### Calculated density of states near the Fermi level, mean nearest-neighbour distance and formation energy for crystals of space group P4/mmm

The table below lists the density of states near the Fermi level, mean nearest-neighbour distance and formation energy of 8 crystals of space group P4/mmm, all calculated with r2SCAN in GPAW.

```
crystal  DOS within 0.2 eV of the Fermi level (states/eV per atom)  mean nearest-neighbour distance (Å)  formation energy (eV/atom)
PbP                                                          0.508                                2.869                        0.58
Cd7Pb                                                        0.360                                3.113                        0.05
CaTl2Sn                                                      0.495                                3.355                       -0.32
LiBi                                                         0.317                                3.202                       -0.39
CdSnSe2                                                      0.171                                2.915                       -0.51
Al2CuRh                                                      0.282                                2.578                       -0.69
TiAlRh2                                                      0.652                                2.645                       -1.00
BaSbPO2                                                      0.441                                2.391                       -1.16
```

Compare the mean nearest-neighbour distance with the formation energy: where one is larger, the other is usually higher too. LiBi and PbP go against this. The mean nearest-neighbour distance is larger for LiBi (3.202 Å) than for PbP (2.869 Å), whereas the formation energy of LiBi, -0.39 eV/atom, is lower than that of PbP, 0.58 eV/atom. The mean nearest-neighbour distance is largest for CaTl2Sn, at 3.355 Å, and smallest for BaSbPO2, at 2.391 Å.